Ran 6 crystals of space group I-42d that contain phosphorus in VASP 6.6.1 with HSE06. The table lists the resulting extinction coefficient at 589 nm, refractive index at 589 nm and density.

```json
[
  {"crystal": "MgSiP2", "extinction coefficient at 589 nm": 0.000, "refractive index at 589 nm": 2.9, "density (g/cm³)": 2.3},
  {"crystal": "MgGeP2", "extinction coefficient at 589 nm": 0.000, "refractive index at 589 nm": 3.0, "density (g/cm³)": 3.0},
  {"crystal": "BeGeP2", "extinction coefficient at 589 nm": 0.000, "refractive index at 589 nm": 3.2, "density (g/cm³)": 3.4},
  {"crystal": "ZnSnP2", "extinction coefficient at 589 nm": 0.131, "refractive index at 589 nm": 3.4, "density (g/cm³)": 4.5},
  {"crystal": "CdGeP2", "extinction coefficient at 589 nm": 0.115, "refractive index at 589 nm": 3.5, "density (g/cm³)": 4.6},
  {"crystal": "MgPbP2", "extinction coefficient at 589 nm": 0.549, "refractive index at 589 nm": 3.9, "density (g/cm³)": 4.6}
]
```

Most crystals here follow one pattern. The higher the refractive index at 589 nm, the higher the density. A few break it. The refractive index at 589 nm of MgPbP2 is the highest here, 3.9. That of MgSiP2 is the lowest, 2.9.